**The density, formation energy and volume per atom of crystals that contain tantalum**

Using GPAW and PBE, I worked out the density, formation energy and volume per atom of 13 crystals that contain tantalum. The results are gathered in the table. Unlike the other values, the mean atomic mass comes straight from the chemical formula.

| crystal | structure | density (g/cm³) | formation energy (eV/atom) | volume per atom (Å³) | mean atomic mass (u) |
|---|---|---|---|---|---|
| Na2TaNbO6 | P4/m | 5.653 | -2.57 | 12.2 | 41.58 |
| TiTaNbAl9 | Fmm2 | 4.886 | -0.39 | 16.0 | 47.05 |
| Hf2TiTaO8 | P-4m2 | 9.067 | -3.00 | 10.9 | 59.48 |
| ZrHfTaO6 | P3m1 | 9.288 | -3.00 | 10.9 | 60.74 |
| Sc2Ta2AlGa3Si4 | C2 | 6.660 | -0.27 | 16.6 | 66.69 |
| TaWO4 | Cmmm | 10.197 | -2.17 | 11.6 | 71.46 |
| Ta3Nb3Si4 | Amm2 | 9.716 | -0.60 | 16.0 | 93.39 |
| HfTaC2 | P4/nmm | 13.398 | -0.83 | 11.9 | 95.87 |
| TiTaMo6 | P4/mmm | 10.429 | -0.11 | 16.0 | 100.56 |
| Ta2Ni3Ru3 | Pmmm | 12.822 | -0.29 | 13.6 | 105.15 |
| ZrTa2 | cubic Laves | 12.322 | 0.08 | 20.4 | 151.04 |
| TaNbW12 | Cmmm | 17.969 | -0.04 | 16.4 | 177.14 |
| TaIr3 | Cu3Au type | 20.883 | -0.67 | 15.1 | 189.40 |

The volume per atom and the formation energy largely move in step: the larger the one, the higher the other, as a rule. The rule does not hold for Ta3Nb3Si4 compared with Ta2Ni3Ru3. Its volume per atom is larger (16.0 Å³ versus 13.6 Å³), but its formation energy is lower (-0.60 eV/atom versus -0.29 eV/atom). If I separate the 4 crystals that contain oxygen from the others, their mean formation energy comes to -2.69 eV/atom, compared with -0.35 eV/atom. I should add that calculations of this kind say nothing about whether every one of these crystals can be made. Some exist only on paper.